### Mean nearest-neighbour distance and density for crystals that contain arsenic

The table lists 10 crystals that contain arsenic. For each, it gives the mean nearest-neighbour distance and density. The values were calculated with AM05 in SIESTA 5.4.2.

| crystal | structure | mean nearest-neighbour distance (Å) | density (g/cm³) |
|---|---|---|---|
| CsRb4Ca2As3 | I4/mmm | 3.391 | 3.5 |
| Sr4Hf4Pb4BiAs | P1 | 2.916 | 9.1 |
| MoAs2 | I4/mmm | 2.672 | 8.1 |
| AlIn3Sb2As2 | Pmm2 | 2.636 | 5.2 |
| TlAsCl4 | Cmmm | 2.599 | 3.7 |
| Al2In6SbAs7 | Amm2 | 2.571 | 5.2 |
| AlIn3As4 | Pmm2 | 2.558 | 5.1 |
| Ga3SbAs2 | P3m1 | 2.498 | 5.3 |
| Ga4As3P | Pmm2 | 2.421 | 4.9 |
| Ga3InAsN3 | P3m1 | 2.053 | 6.0 |

Knowing the mean nearest-neighbour distance did not help to predict the density here. The two were not clearly related. MoAs2 and AlIn3Sb2As2 had nearly the same mean nearest-neighbour distance, 2.672 Å and 2.636 Å. Their density differed clearly: 8.1 g/cm³ against 5.2 g/cm³. The density was highest for Sr4Hf4Pb4BiAs (9.1 g/cm³) and lowest for CsRb4Ca2As3 (3.5 g/cm³).